### Crystals of the Cu3Au type: Young's modulus and Fermi velocity

The table below lists the Young's modulus and Fermi velocity of 11 crystals of the Cu3Au type. I calculate all values with PBEsol in GPAW.

| crystal | Young's modulus (GPa) | mean Fermi velocity (×10⁵ m/s) |
|---|---|---|
| AlNi3 | 250.54 | 2.398 |
| Pd3Pt | 159.83 | 2.811 |
| VZn3 | 191.81 | 3.731 |
| ZrHg3 | 88.30 | 3.818 |
| NbCd3 | 144.91 | 4.880 |
| NbIr3 | 550.01 | 6.115 |
| Li3Au | 43.55 | 7.031 |
| LiAu3 | 95.18 | 8.178 |
| Cd3Ni | 86.25 | 8.453 |
| Ag3As | 81.09 | 9.642 |
| Cd3Au | 31.86 | 12.376 |

On the whole, the Young's modulus falls as the Fermi velocity rises: where the Fermi velocity is higher, the Young's modulus tends to be lower. Compare NbIr3 with Pd3Pt. The Fermi velocity is 6.115 ×10⁵ m/s for NbIr3 and 2.811 ×10⁵ m/s for Pd3Pt. The Young's modulus is 550.01 GPa and 159.83 GPa. So NbIr3 has the higher Fermi velocity and yet the higher Young's modulus. I find the same kind of exception when I compare Cd3Ni with Li3Au. With 8.453 ×10⁵ m/s against 7.031 ×10⁵ m/s, Cd3Ni has the higher Fermi velocity, and still its Young's modulus is higher: 86.25 GPa, where Li3Au gives 43.55 GPa. NbIr3 has the highest Young's modulus in the table, 550.01 GPa, and Cd3Au the lowest, 31.86 GPa.